## Calculated density and mean nearest-neighbour distance of crystals of three elements

For 12 crystals of three elements, density and mean nearest-neighbour distance were computed. The method was OFR2, and the program was VASP 6.6.1. The table shows the results. The mean atomic mass follows directly from the formula. It was not calculated.

| crystal | density (g/cm³) | mean atomic mass (u) | mean nearest-neighbour distance (Å) |
|---|---|---|---|
| MnPd2Sn (Heusler) | 10.07 | 96.62 | 2.75 |
| Bi2SO2 (I4/mmm) | 9.19 | 96.40 | 2.48 |
| PdTeSe (P3m1) | 7.97 | 104.33 | 2.60 |
| VMoC (P2/m) | 7.60 | 52.97 | 2.06 |
| Li2AlPt (F-43m) | 7.22 | 58.99 | 2.60 |
| BaNbO3 (cubic perovskite) | 6.81 | 55.65 | 2.21 |
| BaZrO3 (cubic perovskite) | 6.26 | 55.31 | 2.27 |
| BaMgIn3 (I-4m2) | 5.89 | 101.22 | 3.04 |
| TiAl5Ir (P4/mmm) | 5.56 | 53.57 | 2.58 |
| Al2SbAs (P4/mmm) | 5.01 | 62.66 | 2.75 |
| Mg2NiO3 (Immm) | 4.73 | 25.88 | 2.08 |
| Mg2TeSe (P-4m2) | 3.64 | 63.80 | 2.63 |

Crystals with a larger mean nearest-neighbour distance mostly have a higher mean atomic mass as well. Al2SbAs does not follow this. Its mean nearest-neighbour distance is larger than that of PdTeSe, 2.75 Å against 2.60 Å. Yet its mean atomic mass is lower: 62.66 u against 104.33 u. The mean nearest-neighbour distance is almost equal for PdTeSe (2.60 Å) and TiAl5Ir (2.58 Å). The mean atomic mass is not: 104.33 u for PdTeSe, 53.57 u for TiAl5Ir. The mean nearest-neighbour distance is largest for BaMgIn3 (3.04 Å) and smallest for VMoC (2.06 Å).